# Results for point defects in crystals that contain niobium, substitution energy and density of states near the Fermi level

Below are the substitution energy and density of states near the Fermi level for 7 point defects in crystals that contain niobium, calculated with r2SCAN+D3(BJ)-ATM as implemented in the unnamed plane-wave code.

```
crystal   crystal structure                      defect  substitution energy (eV)  DOS within 0.4 eV of the Fermi level (states/eV per atom)
Nb2CN                 P-6m2   B-doped, cell of 48 atoms                      1.47                                                       0.50
NbO                   Pm-3m   F-doped, cell of 24 atoms                      1.80                                                       0.44
NbS2              CdI2 type   N-doped, cell of 27 atoms                      0.83                                                       0.43
Nb3S4                P6_3/m  Te-doped, cell of 28 atoms                      2.72                                                       0.41
NbSiC2               P6_3mc   P-doped, cell of 32 atoms                      0.51                                                       0.37
NbWSi2C4               P3m1   B-doped, cell of 32 atoms                      0.63                                                       0.33
NbB2                 P6/mmm  Zr-doped, cell of 24 atoms                     −0.89                                                       0.31
```

The density of states near the Fermi level is highest for B-doped Nb2CN, at 0.50 states/eV per atom, and lowest for Zr-doped NbB2, at 0.31 states/eV per atom. As a rough rule in this table, the density of states near the Fermi level is higher for crystals whose substitution energy is higher, although not every pair follows it. One pair that goes against the trend is Te-doped Nb3S4 and B-doped Nb2CN. The substitution energy is 2.72 eV for Te-doped Nb3S4 and 1.47 eV for B-doped Nb2CN, while the density of states near the Fermi level is 0.41 states/eV per atom and 0.50 states/eV per atom, so the density of states near the Fermi level of Te-doped Nb3S4 is lower despite its higher substitution energy. Each defect is neutral, and its energy is computed for atoms exchanged with the pure elements.